## Sheets that contain bismuth: interlayer binding energy and minimum direct gap

For this comparison I took 8 sheets that contain bismuth and calculated their interlayer binding energy and minimum direct gap with rev-vdW-DF2, using VASP.

| crystal | form | binding energy of the two layers (J/m²) | minimum direct gap (eV) |
|---|---|---|---|
| Bi2Te2Se | parallel, Te over Se | 0.1802 | 0.73 |
| GeBi2Te4 | parallel, Te over Te | 0.1882 | 0.99 |
| PbBi2Te4 | turned 180°, Te over a deeper Te | 0.3139 | 0.66 |
| Ge2BiSbSe5 | parallel, Se over Se | 0.1906 | 0.61 |
| SnBiSbTe4 | turned 180°, Te over a deeper Te | 0.3293 | 0.49 |
| BiSbSe3 | parallel, Se over a deeper Se | 0.3354 | 0.42 |
| Bi2S3 | parallel, S over Bi | 0.2637 | 0.85 |
| SnBiSbS4 | parallel, S over S | 0.1691 | 0.84 |

The largest minimum direct gap in the table belongs to GeBi2Te4, at 0.99 eV, and the smallest to BiSbSe3, at 0.42 eV. Crystals with a larger minimum direct gap mostly turn out to have a lower interlayer binding energy.

The rule does not hold for GeBi2Te4 compared with SnBiSbS4. Its minimum direct gap is larger (0.99 eV versus 0.84 eV), but its interlayer binding energy is higher (0.1882 J/m² versus 0.1691 J/m²). Bi2S3 and SnBiSbS4 have almost the same minimum direct gap, 0.85 eV and 0.84 eV, but clearly different interlayer binding energies: 0.2637 J/m² and 0.1691 J/m².